## Density, mean nearest-neighbour distance and maximum zone-centre phonon frequency without LO shift for a set of crystals that contain osmium

For this exercise we took 7 crystals that contain osmium and calculated their density, mean nearest-neighbour distance and maximum zone-centre phonon frequency without LO shift with PET-OMat-S, using UPET. The results are in the table.

| crystal | structure | density (g/cm³) | mean nearest-neighbour distance (Å) | max. phonon at Γ, no LO shift (cm⁻¹) |
|---|---|---|---|---|
| OsS2 | Pa-3 | 9.293 | 2.3054 | 445.8 |
| RuOsB4 | Pmm2 | 10.116 | 1.9409 | 807.9 |
| OsSb2 | Pnnm | 10.854 | 2.6528 | 226.0 |
| OsSi | P2_13 | 13.156 | 2.3723 | 468.8 |
| ZrOs | CsCl type | 13.192 | 2.8443 | 171.1 |
| TiOs | CsCl type | 13.324 | 2.6811 | 220.4 |
| HfOs | CsCl type | 17.710 | 2.8212 | 145.4 |

The maximum zone-centre phonon frequency without LO shift was highest for RuOsB4 at 807.9 cm⁻¹ and lowest for HfOs at 145.4 cm⁻¹. When we sorted the crystals by mean nearest-neighbour distance, the maximum zone-centre phonon frequency without LO shift mostly went the other way: where the mean nearest-neighbour distance was larger, the maximum zone-centre phonon frequency without LO shift was usually lower.

The trend breaks for OsSi and OsS2. Although the mean nearest-neighbour distance of OsSi is larger (2.3723 Å, compared with 2.3054 Å for OsS2), the maximum zone-centre phonon frequency without LO shift of OsSi is higher (468.8 cm⁻¹, compared with 445.8 cm⁻¹). The maximum zone-centre phonon frequency without LO shift decreased steadily along the series TiOs 220.4 cm⁻¹, ZrOs 171.1 cm⁻¹, HfOs 145.4 cm⁻¹, where one element went down its group of the periodic table.